### Summary of computed Young's modulus and longitudinal speed of sound for crystals that contain niobium

The following table contains the calculated Young's modulus and longitudinal speed of sound for 9 crystals that contain niobium. All values were obtained with SevenNet-0 in SevenNet.

| crystal | structure | Young's modulus (GPa) | longitudinal speed of sound (km/s) |
|---|---|---|---|
| TiNb2C3 | Immm | 341 | 8.24 |
| Nb2VCN2 | P-3m1 | 211 | 7.43 |
| Hf2Ti2NbC4N | Imm2 | 349 | 7.04 |
| TaNbRuO6 | C2/m | 168 | 6.40 |
| NbVAg2O6 | Fm-3m | 149 | 6.37 |
| NbInO4 | P2/c | 139 | 6.10 |
| Ba2NbInO6 | P4/mmm | 180 | 5.90 |
| TaNbN2 | P3m1 | 134 | 5.40 |
| Ta3Nb3As2P4 | Pmm2 | 164 | 5.28 |

When the crystals were compared pairwise, the one with the higher Young's modulus usually also had the higher longitudinal speed of sound. An exception was Ba2NbInO6, whose Young's modulus of 180 GPa exceeded the 149 GPa of NbVAg2O6, while its longitudinal speed of sound of 5.90 km/s was lower than the 6.37 km/s of NbVAg2O6.

Ta3Nb3As2P4 and NbInO4 also ran counter to the tendency, in that Ta3Nb3As2P4 had a higher Young's modulus than NbInO4 (164 GPa and 139 GPa, respectively) but a longitudinal speed of sound that was lower (5.28 km/s compared with 6.10 km/s). The Young's modulus was highest for Hf2Ti2NbC4N (349 GPa) and lowest for TaNbN2 (134 GPa).